# The maximum shift of a host atom and outward shift of the neighbours of point defects in crystals that contain antimony

In the table I have put together the maximum shift of a host atom and outward shift of the neighbours of 9 point defects in crystals that contain antimony. I calculated every value myself in VASP at the PBE level.

| crystal | crystal structure | defect | max. shift of a host atom (Å) | mean outward shift of neighbours (Å) |
|---|---|---|---|---|
| AlGa3In2Sb6 | P3m1 | In vacancy (site 1 of 2), cell of 35 atoms | 0.55 | −0.49 |
| Ga3In2Sb5 | R3m | Sb vacancy (site 5 of 5), cell of 29 atoms | 0.75 | −0.30 |
| AlGa5Sb6 | P3m1 | Sb vacancy (site 4 of 6), cell of 35 atoms | 0.93 | −0.10 |
| CsBaSb4 | Pm | Ba vacancy, cell of 35 atoms | 0.54 | −0.04 |
| BiSb7 | R3m | Sb vacancy (site 2 of 3), cell of 31 atoms | 0.21 | −0.03 |
| AlGa3InSb5 | R3m | Al-on-Ga antisite (site 2 of 3), cell of 30 atoms | 0.01 | 0.00 |
| Ga3Sb2As | P3m1 | Sb-on-As antisite, cell of 24 atoms | 0.15 | 0.12 |
| AlGa5Sb3P3 | P3m1 | Sb-on-P antisite (site 3 of 3), cell of 36 atoms | 0.26 | 0.20 |
| AlB4Sb5 | Imm2 | Al-on-B antisite (site 2 of 2), cell of 30 atoms | 0.27 | 0.25 |

At the top of the range for maximum shift of a host atom is the Sb vacancy in AlGa5Sb6 with 0.93 Å, and at the bottom is the Al-on-Ga antisite in AlGa3InSb5 with 0.01 Å. Crystals with a larger outward shift of the neighbours mostly have a smaller maximum shift of a host atom, though this is a tendency and not a strict rule. For the Al-on-B antisite in AlB4Sb5 and the Al-on-Ga antisite in AlGa3InSb5, the relation is reversed. The outward shift of the neighbours of the Al-on-B antisite in AlB4Sb5 is larger (0.25 Å against 0.00 Å), but its maximum shift of a host atom is larger (0.27 Å against 0.01 Å).